Substitution energy, density of states near the Fermi level and distance to the site's neighbours for a set of point defects in crystals that contain calcium

Calculated with PBEsol in VASP 6.6.1, the substitution energy, density of states near the Fermi level and distance to the site's neighbours of 7 point defects in crystals that contain calcium are collected in the table below.

```
crystal,crystal structure,defect,substitution energy (eV),DOS within 0.4 eV of the Fermi level (states/eV per atom),mean distance to neighbours (Å)
CaNiH3,cubic perovskite,"Ti-doped, cell of 35 atoms",1.9,0.21,2.30
CaN2,I4/mmm,"Ta-doped, cell of 24 atoms",0.5,0.44,2.37
CaCuO2,P4/mmm,"Na-doped, cell of 32 atoms",3.7,0.23,2.55
CaNi2,cubic Laves,"Hf-doped, cell of 24 atoms",-0.8,0.77,2.89
Ca2Mg3In,R-3m,"Cd-doped, cell of 24 atoms",-0.4,0.60,3.01
CaSi,Cmcm,"Sc-doped, cell of 32 atoms",0.0,0.46,3.37
Ca2Au2Pb,P4/mbm,"Bi-doped, cell of 30 atoms",-0.4,0.44,3.48
```

Substitution energy ranges from −0.8 eV for Hf-doped CaNi2 up to 3.7 eV for Na-doped CaCuO2. Crystals with a higher density of states near the Fermi level mostly have a lower substitution energy, though not in every case. Compare Sc-doped CaSi with Bi-doped Ca2Au2Pb. The density of states near the Fermi level of Sc-doped CaSi is higher (0.46 states/eV per atom against 0.44 states/eV per atom), yet its substitution energy (0.0 eV) is higher than that of Bi-doped Ca2Au2Pb (−0.4 eV).